Calculated values of the minimum direct gap and effective hole mass are reported for 8 crystals of space group Fm-3m. VASP 6.6.1 was used throughout, with mBJ as the method. The crystal structures had been relaxed beforehand with r2SCAN. No calculation is involved in the mean atomic mass, which is fixed by the formula of each compound.

| crystal | minimum direct gap (eV) | hole mass (mₑ) | mean atomic mass (u) |
|---|---|---|---|
| Sr2ZrHfO6 | 4.7 | 1.49 | 54.09 |
| Ca2TiSnO6 | 4.2 | 1.43 | 34.27 |
| Cs3Sb | 1.7 | 0.98 | 130.12 |
| Cs3As | 1.7 | 1.02 | 118.41 |
| Cs3Bi | 1.5 | 0.91 | 151.93 |
| WPb3O6 | 1.3 | 0.33 | 90.14 |
| Sr6BiAsN2 | 1.0 | 0.32 | 83.76 |
| Sr6BiSbN2 | 0.8 | 0.30 | 88.45 |

- Crystals with a larger effective hole mass tend to have a larger minimum direct gap as well.
- The minimum direct gap ranges from 0.8 eV for Sr6BiSbN2 to 4.7 eV for Sr2ZrHfO6.
- The mean minimum direct gap amounts to 3.4 eV for the 3 crystals that contain oxygen and to 1.3 eV for the others.